The 7 crystals that contain platinum in the table below were treated with PET-OMAD-S in UPET, and their calculated Poisson's ratio and Young's modulus are listed.

<table>
<tr><th>crystal</th><th>Poisson's ratio</th><th>Young's modulus (GPa)</th></tr>
<tr><td>K2Pt (antifluorite)</td><td>0.021</td><td>28.32</td></tr>
<tr><td>VPt2 (Immm)</td><td>0.306</td><td>303.80</td></tr>
<tr><td>PdPt2Te6 (R-3)</td><td>0.316</td><td>80.54</td></tr>
<tr><td>Cu3PtSn4 (P2/m)</td><td>0.333</td><td>95.68</td></tr>
<tr><td>PtSi (Pnma)</td><td>0.343</td><td>177.75</td></tr>
<tr><td>Al4Ni3Pt (Im-3m)</td><td>0.357</td><td>140.89</td></tr>
<tr><td>LiAgPtSn (F-43m)</td><td>0.421</td><td>50.81</td></tr>
</table>

LiAgPtSn shows the highest Poisson's ratio (0.421) and K2Pt the lowest (0.021). Within this set, the Young's modulus does not vary with the Poisson's ratio in any systematic way.